Using PBE in CP2K 2026.2, I worked out the densities of states near the Fermi level for 7 crystals that contain rubidium, and these calculated values make up the table below. The crystal structures had already been relaxed with LDA before these calculations were done. Unlike the other columns, the mean atomic mass comes straight from the formula rather than from the calculations.

| crystal | mean atomic mass (u) | DOS within 0.2 eV of the Fermi level (states/eV per atom) |
|---|---|---|
| RbGaCuN2 (P-4m2) | 49.4 | 0.763 |
| RbScCuN2 (P-4m2) | 44.4 | 0.691 |
| RbTiSeS (Pmm2) | 61.1 | 0.574 |
| RbKRe4As4 (C2/m) | 116.9 | 0.484 |
| RbYAl8 (C2/m) | 39.0 | 0.262 |
| RbYCuN2 (P-4m2) | 53.2 | 0.192 |
| RbInCuN2 (P-4m2) | 58.4 | 0.164 |

Knowing the mean atomic mass of a crystal in this table does not say much about its density of states near the Fermi level. RbGaCuN2 comes out with the highest density of states near the Fermi level in the table, 0.763 states/eV per atom, whilst RbInCuN2 has the lowest density of states near the Fermi level, 0.164 states/eV per atom.